# A table of calculated density of states near the Fermi level, volume per atom and density for crystals of three elements

For 19 crystals of three elements, the density of states near the Fermi level, volume per atom and density were computed at the revPBE level with Quantum ESPRESSO. The values are given in the table.

| crystal | structure | DOS within 0.2 eV of the Fermi level (states/eV per atom) | volume per atom (Å³) | density (g/cm³) |
|---|---|---|---|---|
| HfTaC2 | P4/mmm | 0.271 | 11.9 | 13.354 |
| HfNbC2 | P4/mmm | 0.305 | 12.0 | 10.227 |
| MnPtSb | half-Heusler | 0.342 | 20.7 | 9.954 |
| TiTaCu2 | Pmmm | 1.035 | 14.9 | 9.899 |
| ZrHfC2 | P4/mmm | 0.139 | 12.9 | 9.420 |
| MnAuSb | half-Heusler | 0.426 | 23.0 | 8.980 |
| TiCu2Mo | Pmmm | 1.074 | 14.2 | 7.926 |
| TaAlB4 | Pmmm | 0.203 | 8.9 | 7.828 |
| MnNiSb | half-Heusler | 0.288 | 17.8 | 7.333 |
| Zn2AlPd | F-43m | 0.209 | 15.0 | 7.332 |
| LiMg2Pt | Heusler | 0.379 | 17.0 | 6.131 |
| NbSiC | P4/nmm | 0.486 | 12.1 | 6.075 |
| NbAlC | P4/nmm | 0.451 | 13.4 | 5.433 |
| NbAlB4 | Pmmm | 0.222 | 8.9 | 5.072 |
| CoNi2Si6 | I4/mmm | 0.171 | 13.3 | 4.797 |
| Mg2AlPd | F-43m | 0.257 | 17.2 | 4.383 |
| VAlB4 | Pmmm | 0.326 | 8.1 | 4.135 |
| SrSnS3 | Amm2 | 0.275 | 26.2 | 3.830 |
| Si2GeC | P-4m2 | 0.203 | 15.4 | 3.785 |

No clear relation between the density and the density of states near the Fermi level was found in this table. Despite a similar density, 9.954 g/cm³ for MnPtSb and 9.899 g/cm³ for TiTaCu2, their density of states near the Fermi level differed markedly, at 0.342 states/eV per atom and 1.035 states/eV per atom.